**Calculated lattice parameter a and density of crystals of space group Imm2 that contain arsenic**

Calculated values of lattice parameter a and density for 8 crystals of space group Imm2 that contain arsenic are collected in the table. The calculations used PBE+D3(BJ) in VASP. The mean atomic mass needs no calculation of the crystal, since the formula fixes it.

| crystal | a (Å) | mean atomic mass (u) | density (g/cm³) |
|---|---|---|---|
| AlB3As4 | 3.5149 | 45 | 3.9 |
| As2CO5 | 3.1134 | 30 | 4.3 |
| Al4AsPN2 | 3.6009 | 30 | 2.6 |
| AlIn2SbAs2 | 4.3089 | 88 | 5.1 |
| GaB3As2N2 | 3.0854 | 35 | 3.8 |
| B4AsN3 | 2.7183 | 20 | 3.1 |
| GaIn2As3 | 4.2142 | 87 | 5.5 |
| InB3As2N2 | 3.1707 | 41 | 4.5 |

At the top of the range, AlIn2SbAs2 reaches a lattice parameter a of 4.3089 Å. At the bottom stands B4AsN3 with 2.7183 Å. In most cases, the lattice parameter a is larger where the mean atomic mass is higher. Against the trend, the lattice parameter a of InB3As2N2 (3.1707 Å) is smaller than that of Al4AsPN2 (3.6009 Å), even though the mean atomic mass of InB3As2N2 is higher, 41 u against 30 u. On average, the lattice parameter a is 3.8979 Å for the 3 crystals that contain indium and 3.2066 Å for the others.